# Computed volume per atom, density and formation energy for crystals that contain niobium

Below are 17 crystals that contain niobium. The columns give their volume per atom, density and formation energy. These values come from PBE+D3(BJ) calculations in VASP 6.6.1.

| crystal | structure | volume per atom (Å³) | density (g/cm³) | formation energy (eV/atom) |
|---|---|---|---|---|
| NbBiBr | P3m1 | 24.2 | 8.7 | -0.329 |
| NbWTeS3 | Pm | 19.5 | 7.1 | -0.818 |
| TiNbW2S8 | P3m1 | 17.9 | 5.9 | -1.066 |
| NbBi2SbCl2 | P3m1 | 24.3 | 8.0 | -0.309 |
| NbPt3Se8 | P2/m | 20.9 | 8.7 | -0.403 |
| NbSn3Se4S4 | P3m1 | 22.2 | 5.6 | -0.350 |
| Nb2Bi4Te5Se | P3m1 | 26.9 | 9.0 | -0.093 |
| NbAuSe2O7 | Cmcm | 14.2 | 6.0 | -1.182 |
| NbSbCl8 | C2/m | 26.7 | 3.1 | -0.994 |
| LuNbS6 | Pm | 19.6 | 4.9 | -1.144 |
| NbVSn2Te8 | P2/m | 27.9 | 7.0 | -0.166 |
| Nb2TeS3 | P-3m1 | 20.3 | 5.6 | -0.958 |
| Nb2Mo2SeS7 | P3m1 | 18.3 | 5.2 | -1.023 |
| Nb2SeO3 | P3m1 | 14.2 | 6.1 | -1.821 |
| TaNbW2Se8 | P3m1 | 20.6 | 8.6 | -0.678 |
| TaNbO4 | Cm | 12.4 | 7.6 | -2.289 |
| HfNbSn2Se8 | Cm | 24.5 | 6.4 | -0.663 |

NbVSn2Te8 has the largest volume per atom in the table, at 27.9 Å³. TaNbO4 has the smallest, at 12.4 Å³. The formation energy mostly grows with the volume per atom. A few crystals may break this pattern.

Compare NbSbCl8 with NbPt3Se8. The volume per atom is larger for NbSbCl8, at 26.7 Å³ against 20.9 Å³. The formation energy of NbSbCl8, -0.994 eV/atom, is nevertheless lower than that of NbPt3Se8, -0.403 eV/atom. Nb2Bi4Te5Se has a volume per atom of 26.9 Å³, and NbSbCl8 one of 26.7 Å³. These are nearly equal. The formation energy is -0.093 eV/atom for Nb2Bi4Te5Se but -0.994 eV/atom for NbSbCl8.